### Computed formation energy and volume per atom for a set of crystals that contain zirconium

The table lists the formation energy and volume per atom of 20 crystals that contain zirconium, which I calculated with SevenNet-0 in SevenNet 0.13.0.

```
crystal                    formation energy (eV/atom)  volume per atom (Å³)
ThZrTiO6 (Cm)                                   -3.43                 14.17
Ba4ZrHfTi2O12 (I4/mmm)                          -3.23                 14.11
Ba2ZrTiO6 (Amm2)                                -3.20                 14.65
BaSrZrTiO6 (F-43m)                              -3.20                 13.83
Zr2HfTaO8 (P-4m2)                               -3.16                 11.35
ZrTiO4 (Pmmm)                                   -3.14                 12.06
Zr2TiO6 (I4/mmm)                                -3.13                 10.74
Ba3ZrAl2O8 (Cm)                                 -2.92                 13.92
ZrGeO4 (P4/nbm)                                 -2.50                 10.74
Zr2HfPb3O9 (Cmmm)                               -2.47                 14.78
ZrSnO4 (C2)                                     -2.21                 26.58
ZrGeO3 (cubic perovskite)                       -1.97                 14.17
ZrTiGe2O6 (Fm-3m)                               -1.96                 12.88
Zr2CN (C2/c)                                    -1.34                 12.75
ZrNb3N4 (Pm-3m)                                 -1.11                 11.42
ZrHfC2 (P4/mmm)                                 -0.93                 12.87
YZrB4 (Immm)                                    -0.78                 11.08
Zr4Co7Ge6 (Im-3m)                               -0.62                 14.49
Zr3Ga2Cu4 (P-62m)                               -0.33                 16.20
ZrAl (WC type)                                  -0.30                 20.16
```

The highest formation energy I found is that of ZrAl (-0.30 eV/atom). The lowest formation energy is that of ThZrTiO6 (-3.43 eV/atom). In this table I see no clear relation between the volume per atom and the formation energy. Split by whether they contain oxygen, the crystals give mean formation energies of -2.81 eV/atom (the 13 that do) and -0.77 eV/atom (the rest). Ba4ZrHfTi2O12 and ZrGeO3 are almost equal in volume per atom, at 14.11 Å³ and 14.17 Å³. Their formation energies, -3.23 eV/atom and -1.97 eV/atom, are clearly apart.